In this table, 9 films with (11-20) faces appear with their density of states near the Fermi level and surface energy. None of the numbers were measured. All were calculated with PBEsol in VASP 6.6.1.

```
crystal            crystal structure   film  DOS within 0.2 eV of the Fermi level (states/eV per atom)  surface energy (J/m²)
CrAgTe2(11-20)                 P-3m1  8.3 Å                                                       0.33                  0.519
Si3C(11-20)                      R3m  6.6 Å                                                       0.34                  1.126
CoAgSi4(11-20)                  R-3m  5.7 Å                                                       0.45                  1.240
SnTeSe(11-20)                   P3m1  8.3 Å                                                       0.45                  0.359
NiPd2IrSi2(11-20)               P3m1  7.9 Å                                                       0.54                  1.962
SrAlGa(11-20)                  P-6m2  4.4 Å                                                       0.62                  0.943
V2C(11-20)                 CdI2 type  5.7 Å                                                       0.78                  3.728
Fe2Si(11-20)                   P-3m1  5.8 Å                                                       0.94                  2.491
HfTa(11-20)                     R-3m  6.1 Å                                                       1.25                  2.037
```

As a tendency, surface energy and density of states near the Fermi level rise together. Entries with a higher surface energy generally show a higher density of states near the Fermi level. Against this tendency, CoAgSi4(11-20) has a higher surface energy than SrAlGa(11-20) (1.240 J/m² against 0.943 J/m²) but a lower density of states near the Fermi level (0.45 states/eV per atom against 0.62 states/eV per atom). At the top end of the surface energy range stands V2C(11-20) with 3.728 J/m². The bottom end is SnTeSe(11-20) with 0.359 J/m².